Summary of maximum atomic spin moments for crystals that contain chromium

For 6 crystals that contain chromium, the maximum atomic spin moments were calculated with HSEsol in VASP. The results are given in the following table. The calculations were performed on structures that had been relaxed beforehand with LDA. The mean atomic mass listed in the table is obtained from the formula and not from the calculations.

\begin{tabular}{lrr}
\hline
crystal & mean atomic mass (u) & max. spin moment of an atom (μB) \\
\hline
LiCrO2 (C2/m) & 22.7 & 2.807 \\
NaCrO2 (C2/m) & 26.7 & 2.844 \\
CrAuO2 (C2/m) & 70.2 & 2.843 \\
CrAgTeS (R3m) & 79.9 & 3.168 \\
Cr3Ag3Te3Se2S (Cm) & 87.7 & 3.222 \\
CrAgTeSe (R3m) & 91.6 & 3.252 \\
\hline
\end{tabular}

The largest maximum atomic spin moment in the table belongs to CrAgTeSe (3.252 μB). The smallest belongs to LiCrO2 (2.807 μB). In general, crystals with a larger maximum atomic spin moment also have a higher mean atomic mass, although the relation is not strict. This does not hold for NaCrO2 and CrAuO2. The maximum atomic spin moment is 2.844 μB for NaCrO2 and 2.843 μB for CrAuO2, whereas the mean atomic mass is 26.7 u for NaCrO2 and 70.2 u for CrAuO2, so that the mean atomic mass of NaCrO2 is lower. A mean maximum atomic spin moment of 3.214 μB is obtained for the 3 crystals that contain tellurium, against 2.831 μB for all others.